# Table of densities of states near the Fermi level: crystals that contain aluminium

Listed here are the densities of states near the Fermi level of 10 crystals that contain aluminium, as obtained from PBE+D2 calculations run in Quantum ESPRESSO. Structural relaxation was done beforehand, with PBE. The mean atomic mass is given by the formula of each crystal and was not computed.

```
crystal           mean atomic mass (u)  DOS within 0.2 eV of the Fermi level (states/eV per atom)
Al4AsN3 (Amm2)                   28.11                                                       0.10
Al2NiCu (P4/mmm)                 44.05                                                       0.23
Al3Ni2 (P-3m1)                   39.67                                                       0.27
Al2CuAg (R3m)                    56.34                                                       0.28
Al6Cu (C2/m)                     32.21                                                       0.38
Al2Ga (I4/mmm)                   41.23                                                       0.42
AlCo (CsCl type)                 42.96                                                       0.44
Al2NiAg (R3m)                    55.13                                                       0.50
TiAlMo6 (Pm-3)                   81.32                                                       0.72
AlCoAg (P3m1)                    64.59                                                       0.78
```

No crystal in the table exceeds the density of states near the Fermi level of AlCoAg, which is 0.78 states/eV per atom, and none falls below that of Al4AsN3, which is 0.10 states/eV per atom. If one sorts the crystals by mean atomic mass, the density of states near the Fermi level mostly increases along with it: a higher mean atomic mass tends to come with a higher density of states near the Fermi level. The tendency does not hold for Al2NiCu and Al6Cu. With 44.05 u against 32.21 u, Al2NiCu has the higher mean atomic mass, but with 0.23 states/eV per atom against 0.38 states/eV per atom, its density of states near the Fermi level is lower.